Data: density of states near the Fermi level, Fermi velocity, degree of spin polarisation near the Fermi level and maximum atomic spin moment of 6 crystals of the Cu3Au type, each value calculated in Elk with WC. The geometries come from an earlier relaxation with PBEsol.

| crystal | DOS within 0.2 eV of the Fermi level (states/eV per atom) | mean Fermi velocity (×10⁵ m/s) | degree of spin polarisation (%) | max. spin moment of an atom (μB) |
|---|---|---|---|---|
| MnZn3 | 0.56 | 4.6 | 12.3 | 2.56 |
| LiFe3 | 0.72 | 3.3 | 10.9 | 1.92 |
| ZnFe3 | 0.96 | 2.8 | 16.4 | 2.21 |
| ZnNi3 | 1.03 | 2.5 | 37.6 | 0.43 |
| Co3Pt | 1.22 | 3.3 | 61.6 | 1.76 |
| ErGa3 | 2.18 | 1.5 | 83.4 | 2.51 |

The degree of spin polarisation near the Fermi level ranges from 10.9 % for LiFe3 to 83.4 % for ErGa3. In most cases, a crystal whose degree of spin polarisation near the Fermi level is higher also has a higher density of states near the Fermi level. MnZn3 and LiFe3 run against this tendency. MnZn3 has the higher degree of spin polarisation near the Fermi level, 12.3 % against 10.9 %, but its density of states near the Fermi level, 0.56 states/eV per atom, is lower than the 0.72 states/eV per atom of LiFe3. The 3 crystals that contain zinc have a mean degree of spin polarisation near the Fermi level of 22.1 %. The others have a mean of 52.0 %.